# Ionisation energy and minimum direct gap of films that contain boron from calculation

We calculated the ionisation energy and minimum direct gap of 11 films that contain boron with HSE06 as implemented in VASP, and the table that follows reports the values obtained. The structures used here were not relaxed in the present calculations but had previously been relaxed with r2SCAN.

```
crystal            crystal structure    film  ionisation energy (eV)  minimum direct gap (eV)
CaPdBN(100)                   P4/nmm   9.3 Å                     3.1                    0.455
Ga2BAs3(11-20)                  P3m1   5.8 Å                     5.5                    0.884
BSi2As(110)                    I-42d   3.6 Å                     5.1                    1.080
B2Te5(100)                      I4/m  11.5 Å                     5.6                    1.240
B5SbAs4(11-20)                   R3m   6.9 Å                     5.6                    1.514
B3AsP2(11-20)                   P3m1   9.8 Å                     5.9                    1.667
B5Sb2AsP2(11-20)                 R3m   3.4 Å                     5.9                    2.071
Ga4BSb2As3(11-20)                R3m   4.0 Å                     5.5                    2.150
B3P2N(100)                      Imm2   6.0 Å                     6.1                    2.272
Zn2AgBO4(100)                  I-42m   4.7 Å                     7.2                    2.557
AlBN2(010)                    Pmc2_1  10.1 Å                     6.0                    3.379
```

As a rule, though not without exceptions, the crystals with a larger minimum direct gap are also those with a higher ionisation energy. One pair that departs from this trend is Ga4BSb2As3(11-20) and B2Te5(100). Although the minimum direct gap of Ga4BSb2As3(11-20) is larger (2.150 eV compared with 1.240 eV), its ionisation energy of 5.5 eV is lower than the 5.6 eV found for B2Te5(100). Of all the crystals listed, Zn2AgBO4(100) shows the highest ionisation energy (7.2 eV) and CaPdBN(100) the lowest (3.1 eV).